Calculated distance to the site's neighbours and change in volume per atom for point defects in crystals that contain silver

For 18 point defects in crystals that contain silver, the table gives the distance to the site's neighbours and change in volume per atom as calculated with MACE-MPA-0 using MACE 0.3.16.

| crystal | crystal structure | defect | mean distance to neighbours (Å) | change in volume (%) |
|---|---|---|---|---|
| La3Ag4Sn4 | Immm | Sr-doped, cell of 33 atoms | 3.408 | 0.41 |
| SrAg4Sb2 | R-3m | 6.25% Cd | 3.228 | 0.91 |
| Mg2AgPd | P4/mmm | Pb-doped, cell of 32 atoms | 3.138 | 2.22 |
| In2Ag9Au | P4/mmm | Cd-doped, cell of 24 atoms | 2.981 | -0.28 |
| Ag6SnSb | Pmm2 | Zn-doped, cell of 32 atoms | 2.946 | -1.43 |
| Ag | fcc | 3.7% Au | 2.943 | -0.05 |
| Al2CuAg | P-6m2 | 11.1% In | 2.926 | 1.70 |
| Ag3Au | Cu3Au type | Pt-doped, cell of 32 atoms | 2.914 | -0.58 |
| In2Ag | I4/mcm | Cu-doped, cell of 24 atoms | 2.889 | -1.70 |
| AlAg | Pm | Zn-doped, cell of 32 atoms | 2.863 | -0.18 |
| AlCoAg | P3m1 | Li-doped, cell of 27 atoms | 2.837 | 0.20 |
| AgPt3 | Cu3Au type | 3.7% Ga | 2.798 | -0.12 |
| Al5AgWMo | P4/mmm | Mg-doped, cell of 32 atoms | 2.762 | -0.42 |
| Cu3Ag | C2/m | 8.33% Pd | 2.704 | 1.68 |
| AgInTe2 | R3m | Cu-doped, cell of 28 atoms | 2.598 | -1.80 |
| InAgS2 | I-42d | Zn-doped, cell of 32 atoms | 2.410 | -1.15 |
| AlAgO2 | Pna2_1 | S-doped, cell of 32 atoms | 2.246 | 3.17 |
| Ag2PbO2 | C2/c | 12.5% N | 2.195 | -0.40 |

Of the crystals listed, S-doped AlAgO2 has the largest change in volume per atom, at 3.17 %, and Cu-doped AgInTe2 the smallest, at -1.80 %. No clear link between the distance to the site's neighbours and the change in volume per atom appears in these data.